This table covers 8 crystals of three elements. Their density and volume per atom were calculated with SCAN using VASP 6.6.1. Mean atomic masses in the table come directly from the formulas, not from the calculations.

| crystal | structure | density (g/cm³) | mean atomic mass (u) | volume per atom (Å³) |
|---|---|---|---|---|
| AgRhRu2 | P3m1 | 12.08 | 103.2 | 14.20 |
| CoPtO2 | R-3m | 11.72 | 71.5 | 10.13 |
| Nb5MoN6 | Cmmm | 8.23 | 53.7 | 10.83 |
| Ca3AsCl3 | Pm-3m | 2.66 | 43.1 | 26.85 |
| LaTiO3 | cubic perovskite | 6.40 | 47.0 | 12.18 |
| AgReS4 | I4_1/amd | 4.58 | 70.4 | 25.53 |
| ZrSiC2 | P6_3mc | 4.48 | 35.8 | 13.27 |
| SrPbO2 | P4/mmm | 7.81 | 81.7 | 17.36 |

The mean atomic mass and the density mostly rise together in this table. Ca3AsCl3 runs against this tendency: its mean atomic mass of 43.1 u is higher than that of ZrSiC2 (35.8 u), yet its density, 2.66 g/cm³, is lower than the 4.48 g/cm³ of ZrSiC2. That Ca3AsCl3 is less dense than ZrSiC2 while having heavier atoms follows from the volumes. Each atom of Ca3AsCl3 takes up 26.85 Å³, each atom of ZrSiC2 13.27 Å³, and density is the mean atomic mass divided by this volume. Of the crystals listed, AgRhRu2 has the highest density, 12.08 g/cm³, and Ca3AsCl3 the lowest, 2.66 g/cm³. Similar mean atomic mass does not imply similar density: CoPtO2 (71.5 u, 11.72 g/cm³) and AgReS4 (70.4 u, 4.58 g/cm³) show this.